The table below gives the longitudinal speed of sound, Young's modulus and transverse speed of sound of 11 crystals of space group I-4m2. All values were obtained from LDA calculations carried out in CP2K.

\begin{tabular}{lrrr}
\hline
crystal & longitudinal speed of sound (km/s) & Young's modulus (GPa) & transverse speed of sound (km/s) \\
\hline
In2CuBiSe2 & 3.432 & 47 & 1.619 \\
In3SbAs2 & 3.920 & 66 & 2.106 \\
GaIn2Sb2P & 4.138 & 74 & 2.290 \\
Zn5TeSe2S2 & 4.705 & 83 & 2.472 \\
AlGa2Sb3 & 4.387 & 84 & 2.533 \\
Ga3SbAs2 & 4.641 & 100 & 2.694 \\
Mg3SeS2 & 5.645 & 52 & 2.754 \\
Al2InAsP2 & 5.922 & 105 & 3.302 \\
Al2InP2N & 6.484 & 123 & 3.483 \\
Si5Sn & 6.912 & 137 & 4.085 \\
Al3P2N & 8.380 & 151 & 4.680 \\
\hline
\end{tabular}

A higher transverse speed of sound is, on the whole, accompanied by a higher Young's modulus. This tendency is not without exceptions. Mg3SeS2 has a higher transverse speed of sound than Zn5TeSe2S2 (2.754 km/s against 2.472 km/s), yet its Young's modulus is lower (52 GPa against 83 GPa). Of the crystals considered, Al3P2N has the highest Young's modulus, at 151 GPa, whereas In2CuBiSe2, at 47 GPa, has the lowest.